Table: maximum gap near the Fermi level and defect formation energy of point defects in crystals that contain tungsten

The table lists maximum gap near the Fermi level and defect formation energy for 9 point defects in crystals that contain tungsten, calculated with PBE+D3(BJ) in GPAW 26.7.0.

```
crystal	crystal structure	defect	max. gap near the Fermi level (eV)	defect formation energy (eV)
WMoSe2S2	P3m1	Mo-on-W antisite, cell of 24 atoms	0.715	-0.29
WMoSe4	P-6m2	Cu interstitial, cell of 25 atoms	0.499	1.95
W2MoSe2S4	Cm	Se-on-S antisite (site 1 of 4), cell of 27 atoms	0.792	0.61
WMoSe3S	Cm	W-on-Mo antisite (next to 3 S and 3 Se), cell of 24 atoms	0.818	0.27
W4Se7S	P3m1	Se vacancy (site 3 of 7), cell of 35 atoms	0.562	3.10
WSeS	P3m1	S vacancy (site 2 of 4), cell of 35 atoms	0.487	3.66
W4Se3S5	P3m1	Se vacancy (site 3 of 3), cell of 35 atoms	0.769	2.73
W2Mo2Se5S3	Pm	Cu interstitial, cell of 25 atoms	0.583	1.57
WMo3S8	Imm2	S interstitial, cell of 25 atoms	0.449	2.81
```

The W-on-Mo antisite in WMoSe3S has the largest maximum gap near the Fermi level (0.818 eV), the S interstitial in WMo3S8 the smallest (0.449 eV). As a rule, though not without exceptions, a crystal with a higher defect formation energy has a smaller maximum gap near the Fermi level. The comparison between the Se-on-S antisite in W2MoSe2S4 and the Mo-on-W antisite in WMoSe2S2 breaks the pattern. The defect formation energy is 0.61 eV for the Se-on-S antisite in W2MoSe2S4 and -0.29 eV for the Mo-on-W antisite in WMoSe2S2, but the maximum gap near the Fermi level of the Se-on-S antisite in W2MoSe2S4, 0.792 eV, is larger than the 0.715 eV found for the Mo-on-W antisite in WMoSe2S2. For each defect: neutral charge, atoms added or removed via the pure elements.